Computed outward shift of the neighbours, maximum shift of a host atom and defect formation energy for point defects in crystals that contain phosphorus

The data set covers 6 point defects in crystals that contain phosphorus. For each of them it gives the outward shift of the neighbours, maximum shift of a host atom and defect formation energy, calculated with PBEsol+D3(BJ) using GPAW.

| crystal | crystal structure | defect | mean outward shift of neighbours (Å) | max. shift of a host atom (Å) | defect formation energy (eV) |
|---|---|---|---|---|---|
| GaP | zinc blende | Ga-on-P antisite, cell of 32 atoms | 0.05 | 0.055 | 3.407 |
| Ga6As5P | P3m1 | As vacancy (site 3 of 5), cell of 35 atoms | -0.41 | 0.592 | 2.975 |
| Ga5InAs4P2 | Pm | As vacancy (site 1 of 4), cell of 23 atoms | -0.23 | 0.801 | 2.637 |
| Ga2AsP | R3m | Ga-on-As antisite, cell of 28 atoms | -0.02 | 0.093 | 2.227 |
| Al3BAs2P2 | P3m1 | Al-on-As antisite (next to 1 Al and 3 B), cell of 32 atoms | 0.07 | 0.091 | 1.994 |
| Ga5BP6 | P3m1 | B-on-Ga antisite (site 2 of 5), cell of 36 atoms | -0.30 | 0.327 | 0.497 |

At the top end of the maximum shift of a host atom range stands the As vacancy in Ga5InAs4P2 with 0.801 Å. The bottom end is the Ga-on-P antisite in GaP with 0.055 Å. On the whole, maximum shift of a host atom and outward shift of the neighbours move in opposite directions: where the maximum shift of a host atom is larger, the outward shift of the neighbours tends to be smaller. One exception is the As vacancy in Ga5InAs4P2: its maximum shift of a host atom is larger than that of the As vacancy in Ga6As5P (0.801 Å against 0.592 Å), yet its outward shift of the neighbours is larger, at -0.23 Å against -0.41 Å. Defect energies refer to atoms exchanged with the pure elements, and every defect is neutral.